Calculations with rSCAN in GPAW yield the band gaps for 8 crystals that contain boron. These values make up the table. The calculations start from structures relaxed with another method, rev-vdW-DF2. The column of mean atomic masses is taken from the formulas rather than computed.

| crystal | structure | mean atomic mass (u) | band gap (eV) |
|---|---|---|---|
| InBN2 | P-6m2 | 38.4 | 0.00 |
| InBPN | P-6m2 | 42.7 | 0.00 |
| AlB3PN3 | P-6m2 | 16.6 | 0.56 |
| YGaBN3 | Cmcm | 35.2 | 0.89 |
| GaInBN3 | Cmcm | 39.6 | 1.02 |
| AlGaBN3 | Cmcm | 24.9 | 2.85 |
| BN | R3m | 12.4 | 4.59 |
| BN | wurtzite | 12.4 | 5.75 |

As a rule, a larger band gap goes with a lower mean atomic mass, though the rule need not hold for every pair. Compare GaInBN3 with AlB3PN3. The band gap is 1.02 eV for GaInBN3 and 0.56 eV for AlB3PN3. The mean atomic mass, however, is 39.6 u for GaInBN3 and 16.6 u for AlB3PN3, so it is higher for GaInBN3. A mean band gap of 0.34 eV holds for the 3 crystals that contain indium. The rest have a mean of 2.93 eV.